## Films that contain nitrogen: ionisation energy, band gap and electron affinity

This table holds ionisation energy, band gap and electron affinity for 10 films that contain nitrogen. The values come from PBEsol calculations in VASP.

| crystal | crystal structure | film | ionisation energy (eV) | band gap (eV) | electron affinity (eV) |
|---|---|---|---|---|---|
| MgTiIn2N4(11-20) | P-6m2 | 5.3 Å | 4.5 | 0.24 | 4.264 |
| Al2CuSiN4(11-20) | P-6m2 | 6.3 Å | 5.2 | 0.43 | 4.766 |
| Al2InPN2(11-20) | P3m1 | 6.9 Å | 5.0 | 0.52 | 4.502 |
| Ca2AuN(110) | Cmcm | 3.4 Å | 2.6 | 0.58 | 2.049 |
| ScAl3In2N6(10-10) | P31m | 4.9 Å | 5.2 | 1.04 | 4.133 |
| Sc5Al5In10As4N16(010) | – | 8 Å, As at the surface | 5.5 | 1.05 | 4.478 |
| Ga5In3Bi2N10(11-20) | – | 8 Å, Bi at the surface | 4.7 | 1.44 | 3.261 |
| GaN(10-10) | wurtzite | 13.8 Å | 5.8 | 1.63 | 4.134 |
| YAlN2(11-20) | P3m1 | 8.6 Å | 3.9 | 1.83 | 2.065 |
| ScGaN2(11-20) | P3m1 | 8.4 Å | 4.4 | 1.84 | 2.556 |

As a rule, a larger electron affinity goes with a higher ionisation energy in this table. One exception: Al2InPN2(11-20) has a larger electron affinity than GaN(10-10) (4.502 eV against 4.134 eV), while its ionisation energy is lower (5.0 eV against 5.8 eV). GaN(10-10) has the highest ionisation energy in the table (5.8 eV), and Ca2AuN(110) has the lowest (2.6 eV). The ionisation energy of Ca2AuN(110) is 2.6 eV, that of YAlN2(11-20) 3.9 eV, although their electron affinity is nearly the same (2.049 eV against 2.065 eV).